### Mean nearest-neighbour distance and effective hole mass in sheets that contain sulfur

Listed here are 7 sheets that contain sulfur with their mean nearest-neighbour distance and effective hole mass, as calculated with LDA in SIESTA.

```
crystal          form  mean nearest-neighbour distance (Å)  hole mass (mₑ)
MoS2         2 layers                                2.389             0.9
ZrSn2S6  single layer                                2.556             0.3
ZrSeS    single layer                                2.597             0.2
ZrS2     single layer                                2.537             0.2
WS2      single layer                                2.394             0.4
WMoS4        2 layers                                2.389             0.8
HfSeS        2 layers                                2.556             0.2
```

Where one crystal has a larger effective hole mass than another, its mean nearest-neighbour distance is usually smaller. Compare ZrSn2S6 and ZrS2. Although the effective hole mass of ZrSn2S6 (0.3 mₑ) is larger than that of ZrS2 (0.2 mₑ), the mean nearest-neighbour distance of ZrSn2S6 (2.556 Å) is larger than that of ZrS2 (2.537 Å).